# Basal-plane phonon-limited hole mobility at 300 K, Young's modulus, Poisson's ratio and longitudinal speed of sound of crystals of space group P-4m2

Listed here are 6 crystals of space group P-4m2 with their basal-plane phonon-limited hole mobility at 300 K, Young's modulus, Poisson's ratio and longitudinal speed of sound. The values come from calculations with r2SCAN, run in VASP. The mobility also draws on other calculations: HSE06 bands from VASP, and GGA electron–phonon couplings from Quantum ESPRESSO.

<table>
<tr><th>crystal</th><th>basal-plane phonon-limited hole mobility at 300 K (cm²/(V s))</th><th>Young's modulus (GPa)</th><th>Poisson's ratio</th><th>longitudinal speed of sound (km/s)</th></tr>
<tr><td>Mg2TeSe</td><td>53.4</td><td>41.9</td><td>0.339</td><td>4.2</td></tr>
<tr><td>Cd2TeSe</td><td>92.8</td><td>39.5</td><td>0.356</td><td>3.4</td></tr>
<tr><td>GaInP2</td><td>252.2</td><td>110.1</td><td>0.262</td><td>5.5</td></tr>
<tr><td>Si7Ge</td><td>762.5</td><td>164.7</td><td>0.210</td><td>8.2</td></tr>
<tr><td>SiGe3</td><td>1768.4</td><td>140.8</td><td>0.190</td><td>5.8</td></tr>
<tr><td>Si7Sn</td><td>2782.6</td><td>147.1</td><td>0.220</td><td>7.5</td></tr>
</table>

Of the crystals listed, Si7Sn has the highest basal-plane phonon-limited hole mobility at 300 K, 2782.6 cm²/(V s), and Mg2TeSe the lowest, 53.4 cm²/(V s). Crystals with a higher Poisson's ratio tend to have a lower basal-plane phonon-limited hole mobility at 300 K. Cd2TeSe runs against this tendency: its Poisson's ratio of 0.356 is higher than that of Mg2TeSe (0.339), yet its basal-plane phonon-limited hole mobility at 300 K, 92.8 cm²/(V s), is higher than the 53.4 cm²/(V s) of Mg2TeSe. Averaged over the 3 crystals that contain silicon, the basal-plane phonon-limited hole mobility at 300 K is 1771.2 cm²/(V s), against 132.8 cm²/(V s) for the rest.